Computed density, lattice parameter a and lattice parameter b for crystals of space group I2_12_12_1

For 14 crystals of space group I2_12_12_1, the table gives the density, lattice parameter a and lattice parameter b as obtained from PBE calculations carried out with VASP. Unlike the other columns, the mean atomic mass needs no calculation. It is fixed by the formula alone.

```
crystal     density (g/cm³)  mean atomic mass (u)   a (Å)  b (Å)
AlGaPN                 3.83                    35  4.9950  5.039
SiSn                   4.42                    73  6.0345  6.046
ZnSnSeC                5.71                    69  5.2433  5.334
InAgTeSe               5.58                   107  6.3470  6.427
GaInAsP                4.82                    73  5.8539  5.857
ZnGeAsP                4.61                    61  5.5955  5.643
InAgAsCl               4.63                    83  6.2765  6.710
GaInSbAs               5.32                    95  6.2064  6.207
AlGaBiSb               5.59                   107  6.3347  6.335
ZrSeS                  3.19                    67  6.1591  6.319
GaInAsN                5.84                    68  5.3782  5.426
InAgSeO                6.07                    79  5.3904  6.139
ZnCdSeO                5.76                    68  5.2643  5.494
AlGa3Sb2P2             4.47                    68  5.8503  5.852
```

The largest lattice parameter b in the table belongs to InAgAsCl (6.710 Å), the smallest to AlGaPN (5.039 Å). On the whole, the lattice parameter a is larger where the lattice parameter b is larger.

InAgSeO and GaInAsP show that the rule can fail. The lattice parameter b is larger for InAgSeO (6.139 Å) than for GaInAsP (5.857 Å), whereas the lattice parameter a is smaller for InAgSeO (5.3904 Å) than for GaInAsP (5.8539 Å). The mean lattice parameter b is 6.425 Å for the 3 crystals that contain silver and 5.777 Å for all other crystals in the table.